Listed: minimum direct gap, ionisation energy, electron affinity and surface energy of 17 films that contain gallium, computed with PBEsol in CP2K 2026.2.

| crystal | crystal structure | film | minimum direct gap (eV) | ionisation energy (eV) | electron affinity (eV) | surface energy (J/m²) |
|---|---|---|---|---|---|---|
| Ga2O3(0001) | R-3c | 4.5 Å | 2.31 | 6.3 | 4.062 | 1.2 |
| AlGaO3(11-20) | R3m | 6.2 Å | 2.32 | 7.0 | 4.667 | 1.5 |
| AlGa2Sb3(110) | C222_1 | 11.6 Å | 0.53 | 4.6 | 4.046 | 0.8 |
| GaInCu2O4(11-20) | P-3m1 | 4.7 Å | 0.21 | 4.7 | 4.477 | 0.9 |
| GaInSbAs(11-20) | P3m1 | 8.6 Å | 0.98 | 4.8 | 3.880 | 0.3 |
| Ga2Se3(0001) | P6_122 | 6.4 Å | 1.81 | 5.7 | 3.999 | 0.0 |
| NbGaO4(010) | P2/c | 11.1 Å | 2.54 | 7.5 | 4.992 | 1.1 |
| GaIn2SbAs2(100) | Imm2 | 8.8 Å | 0.88 | 4.8 | 3.955 | 0.5 |
| NaGaTe2(101) | I4/mcm | 13.0 Å | 0.85 | 4.9 | 4.172 | 0.4 |
| Ga5SbAs4(010) | Cm | 4.1 Å | 1.51 | 5.1 | 3.773 | 0.5 |
| GaCuSeS(11-20) | P3m1 | 5.8 Å | 0.67 | 5.2 | 4.529 | 0.3 |
| GaAlN2(11-20) | P3m1 | 7.9 Å | 2.16 | 5.8 | 3.648 | 2.2 |
| Ga5InAs6(10-10) | P31m | 18.2 Å | 0.72 | 4.8 | 4.110 | 0.5 |
| Al2GaAs2P(11-20) | P3m1 | 4.0 Å | 1.96 | 5.5 | 3.713 | 0.7 |
| GaN(110) | zinc blende | 9.5 Å | 1.60 | 5.8 | 4.285 | 1.9 |
| Ga5Sb4As(100) | I-4 | 19.0 Å | 0.76 | 4.7 | 4.070 | 0.7 |
| ScGaN2(010) | Pmc2_1 | 11.8 Å | 1.87 | 3.8 | 2.100 | 1.8 |

Where the minimum direct gap is larger, the ionisation energy is usually higher as well. The trend is not followed by ScGaN2(010) and GaCuSeS(11-20). The minimum direct gap of ScGaN2(010) is larger (1.87 eV, against 0.67 eV for GaCuSeS(11-20)), while the ionisation energy of ScGaN2(010), at 3.8 eV, is lower than the 5.2 eV of GaCuSeS(11-20). The 4 crystals that contain oxygen have a mean ionisation energy of 6.4 eV, the others a mean of 5.0 eV. NbGaO4(010) has the highest ionisation energy in the table, at 7.5 eV. ScGaN2(010) has the lowest, at 3.8 eV.